Results for crystals of space group Pm: band gaps

The table below lists the band gaps of 6 crystals of space group Pm, calculated with LDA in PySCF 2.15.1. Structural relaxation was carried out separately, using PBE+D3(BJ), before the properties were calculated. Unlike the other columns, the mean atomic mass requires no calculation, as it is fixed by the formula.

```json
[
  {"crystal": "Bi4Se5S", "mean atomic mass (u)": 126.3, "band gap (eV)": 0.207},
  {"crystal": "Mo4Te7Se", "mean atomic mass (u)": 113.0, "band gap (eV)": 0.000},
  {"crystal": "W2Mo2Se5S3", "mean atomic mass (u)": 87.6, "band gap (eV)": 0.688},
  {"crystal": "Ta2Mo2Se3S5", "mean atomic mass (u)": 79.3, "band gap (eV)": 0.000},
  {"crystal": "Sn4Se3S5", "mean atomic mass (u)": 72.7, "band gap (eV)": 0.654},
  {"crystal": "ReWMo2S8", "mean atomic mass (u)": 68.2, "band gap (eV)": 0.000}
]
```

There is no obvious connection between the mean atomic mass and the band gap of these crystals.